**Calculated band gaps of crystals of space group Cmmm that contain tin**

The table lists the calculated band gaps of 15 crystals of space group Cmmm that contain tin, obtained at the LDA level with FLEUR MaX-R8.1. The calculations started from structures that had already been relaxed with PBEsol. The column of mean atomic masses derived from the formulas, not from the calculations.

| crystal | mean atomic mass (u) | band gap (eV) |
|---|---|---|
| Si3SnO8 | 28 | 3.32 |
| HfSnO4 | 60 | 2.24 |
| SnSiO4 | 35 | 2.09 |
| ZrSnO4 | 46 | 2.07 |
| HfSn3O8 | 55 | 1.79 |
| TiSn3O8 | 44 | 1.72 |
| TiSnO4 | 38 | 1.63 |
| SiGeSn2O8 | 39 | 1.37 |
| Cs2SnPbBr3Cl3 | 94 | 0.70 |
| SnTeO4 | 52 | 0.61 |
| AuSn | 158 | 0.00 |
| FeCo2Sn3 | 88 | 0.00 |
| FeNi2Sn3 | 88 | 0.00 |
| VSnS4 | 50 | 0.00 |
| FeIr2Sn3 | 133 | 0.00 |

Along the series TiSnO4 1.63 eV, ZrSnO4 2.07 eV, HfSnO4 2.24 eV, in which one element moved down a group of the periodic table, the band gap rose at every step. Broadly, the crystals with the larger band gaps were those with the lower mean atomic masses. One exception was HfSnO4 compared with SiGeSn2O8. Its band gap was larger, at 2.24 eV versus 1.37 eV, but its mean atomic mass, at 60 u, was higher than the 39 u of SiGeSn2O8. The mean band gap was 1.87 eV for the 9 crystals that contain oxygen and 0.12 eV for the remainder.